# Table of band gap, volume per atom and formation energy for crystals of 5 elements

Band gap, volume per atom and formation energy of 12 crystals of 5 elements, from PBEsol calculations in VASP. The mean atomic mass is not calculated but taken from the formula.

```json
[
  {"crystal": "LaLuYAlO6", "structure": "R3", "band gap (eV)": 4.0, "mean atomic mass (u)": 52.58, "volume per atom (Å³)": 13.2, "formation energy (eV/atom)": -3.346},
  {"crystal": "NaLiLa2Hf4O12", "structure": "P1", "band gap (eV)": 3.8, "mean atomic mass (u)": 60.68, "volume per atom (Å³)": 12.9, "formation energy (eV/atom)": -3.392},
  {"crystal": "ZrHfGeSnO8", "structure": "I-4", "band gap (eV)": 3.4, "mean atomic mass (u)": 49.09, "volume per atom (Å³)": 10.8, "formation energy (eV/atom)": -2.676},
  {"crystal": "BaNaRePbO6", "structure": "F-43m", "band gap (eV)": 1.8, "mean atomic mass (u)": 64.97, "volume per atom (Å³)": 13.8, "formation energy (eV/atom)": -1.891},
  {"crystal": "In4B2Sb2AsP3", "structure": "Cm", "band gap (eV)": 0.0, "mean atomic mass (u)": 74.36, "volume per atom (Å³)": 21.0, "formation energy (eV/atom)": 0.063},
  {"crystal": "KLaScHfO6", "structure": "F-43m", "band gap (eV)": 0.0, "mean atomic mass (u)": 49.74, "volume per atom (Å³)": 13.6, "formation energy (eV/atom)": -3.009},
  {"crystal": "Cd2SnPb5Te6Se2", "structure": "Fmmm", "band gap (eV)": 0.0, "mean atomic mass (u)": 143.94, "volume per atom (Å³)": 30.3, "formation energy (eV/atom)": -0.357},
  {"crystal": "ZrHf3Nb2C3N3", "structure": "Pm", "band gap (eV)": 0.0, "mean atomic mass (u)": 74.21, "volume per atom (Å³)": 11.5, "formation energy (eV/atom)": -1.388},
  {"crystal": "Mn6ZnAgCN", "structure": "P4mm", "band gap (eV)": 0.0, "mean atomic mass (u)": 52.89, "volume per atom (Å³)": 11.0, "formation energy (eV/atom)": -0.094},
  {"crystal": "Ag4SiGePb2S8", "structure": "C2", "band gap (eV)": 0.0, "mean atomic mass (u)": 75.19, "volume per atom (Å³)": 23.2, "formation energy (eV/atom)": -0.250},
  {"crystal": "Li2In4Bi2Se3S", "structure": "C2", "band gap (eV)": 0.0, "mean atomic mass (u)": 96.67, "volume per atom (Å³)": 28.7, "formation energy (eV/atom)": -0.488},
  {"crystal": "KLaZrBiO6", "structure": "F-43m", "band gap (eV)": 0.0, "mean atomic mass (u)": 57.42, "volume per atom (Å³)": 15.0, "formation energy (eV/atom)": -2.348}
]
```

Cd2SnPb5Te6Se2 tops the table in volume per atom with 30.3 Å³, and ZrHfGeSnO8 comes last with 10.8 Å³. Crystals with a larger volume per atom mostly have a higher mean atomic mass. Against the trend, KLaScHfO6 has a larger volume per atom than ZrHf3Nb2C3N3, 13.6 Å³ against 11.5 Å³, while its mean atomic mass of 49.74 u is lower than the 74.21 u of ZrHf3Nb2C3N3. 6 crystals contain oxygen. Their mean volume per atom is 13.2 Å³, that of the others 20.9 Å³.